The table lists the distance to the site's neighbours and change in volume per atom of 11 tantalum-doped crystals, calculated with SevenNet-0 in SevenNet 0.13.0.

| crystal | crystal structure | defect | mean distance to neighbours (Å) | change in volume (%) |
|---|---|---|---|---|
| ZrAl3 | I4/mmm | Ta-doped, cell of 32 atoms | 2.8690 | -1.2 |
| ZrMo2 | cubic Laves | Ta-doped, cell of 24 atoms | 2.7429 | 0.4 |
| AuSn | NiAs type | Ta-doped, cell of 32 atoms | 2.7424 | -1.3 |
| ScCo2Sn | Heusler | Ta-doped, cell of 32 atoms | 2.5502 | 0.4 |
| Nb5C2N3 | Cm | Ta-doped, cell of 30 atoms | 2.2413 | -0.1 |
| NbWC | P3m1 | Ta-doped, cell of 27 atoms | 2.1609 | 0.6 |
| SnO2 | Pa-3 | Ta-doped, cell of 24 atoms | 2.0336 | 0.4 |
| MgCdSn2O6 | R3 | Ta-doped, cell of 40 atoms | 2.0292 | 0.1 |
| GeSnO4 | P-42_1m | Ta-doped, cell of 24 atoms | 2.0173 | 0.9 |
| LuVO4 | I4_1/a | Ta-doped, cell of 24 atoms | 1.8863 | 1.4 |
| YVO4 | I4_1/a | Ta-doped, cell of 24 atoms | 1.8819 | 1.4 |

Crystals with a larger change in volume per atom mostly have a smaller distance to the site's neighbours. One exception is Ta-doped ZrMo2 compared with Ta-doped Nb5C2N3. Its change in volume per atom is larger (0.4 % against -0.1 %), while its distance to the site's neighbours is larger (2.7429 Å against 2.2413 Å). We see a further exception in Ta-doped ScCo2Sn versus Ta-doped MgCdSn2O6. The change in volume per atom of Ta-doped ScCo2Sn is larger (0.4 % against 0.1 % for Ta-doped MgCdSn2O6), and still the distance to the site's neighbours of Ta-doped ScCo2Sn is larger, at 2.5502 Å against 2.0292 Å. Ta-doped ZrAl3 has the largest distance to the site's neighbours in the table, at 2.8690 Å, and Ta-doped YVO4 the smallest, at 1.8819 Å. Crystals that contain oxygen, 5 in all, average 1.9697 Å in distance to the site's neighbours, against 2.5511 Å for the remainder.